Survey of density, volume per atom and formation energy across crystals of four elements

For 18 crystals of four elements, the density, volume per atom and formation energy were calculated with PBEsol using VASP 6.6.1, and the results are collected in the table below. The mean atomic mass is not a calculated result but follows directly from the chemical formula.

\begin{tabular}{lrrrr}
\hline
crystal & density (g/cm³) & volume per atom (Å³) & mean atomic mass (u) & formation energy (eV/atom) \\
\hline
Mn4FeCuO8 (F-43m) & 5.716 & 9.7 & 33.37 & -1.5161 \\
NaLiSc2Te4 (P4/mmm) & 5.134 & 25.5 & 78.78 & -1.0337 \\
SnPbPCl (P2/m) & 6.229 & 26.1 & 98.08 & -0.3985 \\
YCdPt2P (P4/nmm) & 10.878 & 19.0 & 124.49 & -0.6358 \\
La2TiPtS6 (Fm-3m) & 5.772 & 20.5 & 71.31 & -1.2629 \\
CdHg4Te3Se2 (C2/m) & 9.475 & 25.5 & 145.55 & -0.1281 \\
Sr3TiMoO8 (R3m) & 4.615 & 14.8 & 41.13 & -2.8557 \\
Zr2HfGeO8 (P-4m2) & 7.194 & 10.8 & 46.80 & -2.9855 \\
CrRuWN3 (P3m1) & 11.148 & 9.4 & 63.15 & -0.1982 \\
Ca3HfMoO7 (I4mm) & 5.366 & 13.1 & 42.22 & -2.8912 \\
TiCo2NiSi2 (P2\_1/c) & 6.576 & 11.8 & 46.77 & -0.6534 \\
Ga4CdCuO8 (F-43m) & 6.302 & 11.0 & 41.63 & -1.6127 \\
V2GaBiO8 (P-1) & 6.143 & 11.5 & 42.38 & -2.0667 \\
Zr4NiPt3Ge4 (R3m) & 9.684 & 18.6 & 108.28 & -0.9717 \\
CdHg7Te2S6 (P3m1) & 7.403 & 27.5 & 122.76 & -0.1907 \\
FeCo2Ni3Pd2 (Pm) & 9.981 & 11.7 & 70.33 & 0.0474 \\
ZrCo6Pt4Si2 (P-6m2) & 12.583 & 13.0 & 98.56 & -0.2905 \\
Ba2LaAg3O7 (Pmmm) & 6.984 & 15.5 & 65.32 & -1.6293 \\
\hline
\end{tabular}

There is a general tendency for the density to be higher where the formation energy is higher, although the pattern is not strict. NaLiSc2Te4 and Zr2HfGeO8 illustrate an exception: the formation energy of NaLiSc2Te4 (-1.0337 eV/atom) is higher than that of Zr2HfGeO8 (-2.9855 eV/atom), but the density of NaLiSc2Te4 (5.134 g/cm³) is lower than that of Zr2HfGeO8 (7.194 g/cm³).

The density ranges from 4.615 g/cm³ for Sr3TiMoO8 up to 12.583 g/cm³ for ZrCo6Pt4Si2. Splitting the table, the 4 entries that contain platinum average 9.729 g/cm³ in density, compared with 7.019 g/cm³ for the others.

It should be borne in mind that some of these crystals exist only on paper, as calculations such as these cannot establish whether each can be made.